Calculated Young's modulus, volume per atom, longitudinal speed of sound and bulk modulus for crystals of space group Cmcm

The table lists the Young's modulus, volume per atom, longitudinal speed of sound and bulk modulus of 13 crystals of space group Cmcm. I calculated all values with PBEsol in VASP 6.6.1.

```
crystal  Young's modulus (GPa)  volume per atom (Å³)  longitudinal speed of sound (km/s)  bulk modulus (GPa)
K2AuSb                      23                 32.82                               2.471                  19
CsLiO                       13                 25.29                               2.870                  22
K2PdAs2                     31                 27.53                               3.121                  23
K2AuAs                      28                 28.81                               2.731                  23
CaSn                        61                 29.36                               4.058                  42
CaGe                        89                 24.03                               5.068                  51
CuAgS                       46                 17.61                               3.430                  52
MgTeO4                      82                 13.26                               4.698                  56
ScCN2F                     112                 10.35                               6.346                  75
VInO4                      107                 13.60                               5.421                  82
Li4SiO4                    140                  8.99                               8.303                  95
VGaO4                      146                 11.53                               6.374                 103
Al2Ni                       88                 13.12                               6.045                 131
```

In this set, K2AuSb has the largest volume per atom and Li4SiO4 the smallest volume per atom, with values of 32.82 Å³ and 8.99 Å³. Where the longitudinal speed of sound is higher, the volume per atom is mostly smaller. Against this trend, CaSn has a volume per atom of 29.36 Å³, which is larger than the 25.29 Å³ of CsLiO, although its longitudinal speed of sound of 4.058 km/s is higher than the 2.870 km/s of CsLiO. For the crystals that contain potassium, 3 in all, the mean volume per atom comes to 29.72 Å³, against 16.71 Å³ for the remaining ones.